The table lists net spin moment per atom and work function for 6 films with (110) faces that contain nitrogen. All values were calculated at the PBE level with Quantum ESPRESSO 7.5.

| crystal | crystal structure | film | net moment per atom (μB) | work function (eV) |
|---|---|---|---|---|
| ZrTi3VN5(110) | I4mm | 6.5 Å | 0.1 | 2.876 |
| Ti2CrN3(110) | I4/mmm | 6.3 Å | 0.4 | 3.153 |
| TiCrN2(110) | P4/mmm | 8.4 Å | 0.7 | 3.371 |
| NbMnN(110) | I4_1md | 4.5 Å | 0.6 | 3.473 |
| VMnN(110) | I4_1md | 7.0 Å | 0.5 | 3.900 |
| Fe2NiNO(110) | I4mm | 5.9 Å | 1.3 | 4.250 |

The work function tends to follow the net spin moment per atom. Higher values of one mostly come with higher values of the other. TiCrN2(110) breaks the pattern when set beside VMnN(110). Its net spin moment per atom is larger (0.7 μB against 0.5 μB). Its work function, however, is smaller (3.371 eV against 3.900 eV). Of all entries, Fe2NiNO(110) has the largest net spin moment per atom, 1.3 μB. ZrTi3VN5(110) has the smallest one, 0.1 μB. Among the entries, 3 contain titanium. Their net spin moment per atom averages 0.4 μB, while the other crystals average 0.8 μB.